The table below lists 12 crystals that contain thallium with their elastic constant C11, longitudinal speed of sound and bulk modulus, all calculated with SevenNet-0 in SevenNet.

```
crystal,structure,C11 (GPa),longitudinal speed of sound (km/s),bulk modulus (GPa)
TiTl2F6,P-3m1,38,2.4,24.79
AlTlAsP,P3m1,89,4.0,58.71
InTlS2,P6_3/mmc,66,3.2,41.92
YTlO3,R32,193,4.7,118.22
Zr2TlC,P6_3/mmc,163,4.2,103.09
LiTlF4,R-3m,99,3.5,58.80
Zr3Tl,Pm-3n,146,3.6,91.89
CsTlPb2F6,R3,45,2.5,28.32
Tl2PBr,P4/mmm,52,2.5,42.07
TlBiTe2,R-3m,46,2.4,25.92
Tl2O3,R-3c,173,3.8,106.63
Al2Tl2SO3,R-3m,143,4.2,68.97
```

- There is a tendency for the elastic constant C11 to be higher where the bulk modulus is higher.
- CsTlPb2F6 and TlBiTe2 go against this: the bulk modulus of CsTlPb2F6 is higher (28.32 GPa against 25.92 GPa), yet its elastic constant C11 is lower (45 GPa against 46 GPa).
- The mean elastic constant C11 is 170 GPa among the 3 crystals that contain oxygen and 83 GPa among the others.
- The extremes of the elastic constant C11 are YTlO3 at 193 GPa and TiTl2F6 at 38 GPa.